**Computed distance to the site's neighbours and gap between filled and empty levels for selenium-doped crystals**

Below are 9 selenium-doped crystals, each with its distance to the site's neighbours and gap between filled and empty levels as calculated with PBE+D3(BJ) in the unnamed plane-wave code.

```
crystal     crystal structure                                                                defect  mean distance to neighbours (Å)  gap between filled and empty levels (eV)
Mo4Te3S5                 P3m1                                            Se-doped, cell of 48 atoms                           2.5476                                     0.000
WS2                       R3m                                            Se-doped, cell of 36 atoms                           2.5293                                     0.901
Bi4Te3                   R-3m                                            Se-doped, cell of 28 atoms                           2.9198                                     0.132
BiI                      C2/m                                            Se-doped, cell of 24 atoms                           2.7562                                     0.000
W3MoS8                   Pmm2                                            Se-doped, cell of 24 atoms                           2.5215                                     0.803
VBrCl                      Cm                                            Se-doped, cell of 36 atoms                           2.4669                                     0.053
ZrHfBr8                    P2                                            Se-doped, cell of 40 atoms                           2.5082                                     0.401
BiSb3Te4S2                R3m                                            Se-doped, cell of 30 atoms                           2.9024                                     0.398
ScCl3                     R-3  Se-doped, +1.5% biaxial strain in the (0001) plane, cell of 32 atoms                           2.6789                                     0.813
```

In this table, the gap between filled and empty levels and the distance to the site's neighbours show no clear relation. The largest distance to the site's neighbours belongs to Se-doped Bi4Te3 (2.9198 Å), the smallest to Se-doped VBrCl (2.4669 Å).